**Computed mean nearest-neighbour distance and density of states near the Fermi level for crystals that contain niobium**

Below are 12 crystals that contain niobium with their mean nearest-neighbour distance and density of states near the Fermi level. The values come from calculations with PBE, run in GPAW. The mean atomic mass comes from the chemical formula, not from the calculations.

| crystal | structure | mean nearest-neighbour distance (Å) | mean atomic mass (u) | DOS within 0.2 eV of the Fermi level (states/eV per atom) |
|---|---|---|---|---|
| Zr5Nb | Pmmm | 3.0188 | 91.5 | 1.470 |
| TaNbW2 | C2/c | 2.7907 | 160.4 | 0.754 |
| Nb3Os | Pm-3n | 2.6530 | 117.2 | 0.667 |
| Nb3V3GaGe | R3 | 2.5423 | 71.7 | 1.648 |
| Ta2Nb2TeC2S | Pmm2 | 2.3931 | 91.4 | 0.383 |
| Ta2NbMoC4 | Cmm2 | 2.2349 | 74.8 | 0.710 |
| NbGaGeC | P3m1 | 2.2155 | 61.8 | 0.474 |
| BaSrNb2O6 | P4/mmm | 2.2026 | 50.7 | 0.265 |
| NbWC | P3m1 | 2.1473 | 96.3 | 0.365 |
| NbSi3Ge3C | R3m | 2.1305 | 50.9 | 0.496 |
| HfNb3C4 | P-43m | 2.1033 | 63.2 | 0.413 |
| TiNbCN | P-6m2 | 2.0876 | 41.7 | 0.465 |

Of these crystals, Nb3V3GaGe has the highest density of states near the Fermi level, at 1.648 states/eV per atom. BaSrNb2O6 has the lowest density of states near the Fermi level, at 0.265 states/eV per atom. The density of states near the Fermi level and the mean nearest-neighbour distance tend to go together. A higher density of states near the Fermi level usually comes with a larger mean nearest-neighbour distance. NbSi3Ge3C and Ta2Nb2TeC2S go against this. The density of states near the Fermi level of NbSi3Ge3C is higher, 0.496 states/eV per atom against 0.383 states/eV per atom. Yet its mean nearest-neighbour distance is smaller, 2.1305 Å against 2.3931 Å.